**Table of mean nearest-neighbour distance and effective hole mass for crystals that contain aluminium**

I calculated the mean nearest-neighbour distance and effective hole mass for 17 crystals that contain aluminium with PBEsol, using VASP, and list the results below. I cannot tell from these calculations whether every crystal listed can be made, and some are known only on paper.

| crystal | structure | mean nearest-neighbour distance (Å) | hole mass (mₑ) |
|---|---|---|---|
| BaAlGeH | P3m1 | 2.148 | 0.61 |
| Al2Ga3Sb4As | Cm | 2.578 | 0.09 |
| TiNbAlO6 | P4_2nm | 1.923 | 1.93 |
| AlIn4As3P2 | Cm | 2.513 | 0.07 |
| Al3InSb2As2 | P-4m2 | 2.575 | 0.14 |
| Al3SbAsP | P3m1 | 2.450 | 0.24 |
| LaAl2BiO6 | R3 | 2.001 | 2.08 |
| AlIn2As3 | Cm | 2.543 | 0.08 |
| AlIn3O6 | Cm | 1.966 | 1.54 |
| AlIn7AsP7 | Pm | 2.502 | 0.14 |
| Al5In2As7 | I-4m2 | 2.489 | 0.18 |
| AlN | rock salt | 2.022 | 0.58 |
| Al4SbAs2P | Pmm2 | 2.466 | 0.34 |
| AlGa3P4 | R3m | 2.356 | 0.23 |
| BaAlGaCl2O3 | P-62c | 2.126 | 0.88 |
| Al2InSb3 | Cm | 2.691 | 0.14 |
| Y3Al4GaO12 | R3 | 1.934 | 1.70 |

On the whole, the mean nearest-neighbour distance falls as the effective hole mass rises, though not for every pair. The tendency does not hold for Al2InSb3 and AlIn4As3P2. Although Al2InSb3 has the larger effective hole mass, 0.14 mₑ compared with 0.07 mₑ, its mean nearest-neighbour distance of 2.691 Å is larger than the 2.513 Å of AlIn4As3P2. There is a further exception in my results. For LaAl2BiO6 I obtain an effective hole mass of 2.08 mₑ and a mean nearest-neighbour distance of 2.001 Å, whereas for Y3Al4GaO12 the values are 1.70 mₑ and 1.934 Å. So LaAl2BiO6 has the larger effective hole mass, yet its mean nearest-neighbour distance is larger than that of Y3Al4GaO12. Al2InSb3 has the largest mean nearest-neighbour distance in the table, at 2.691 Å, and TiNbAlO6 the smallest, at 1.923 Å.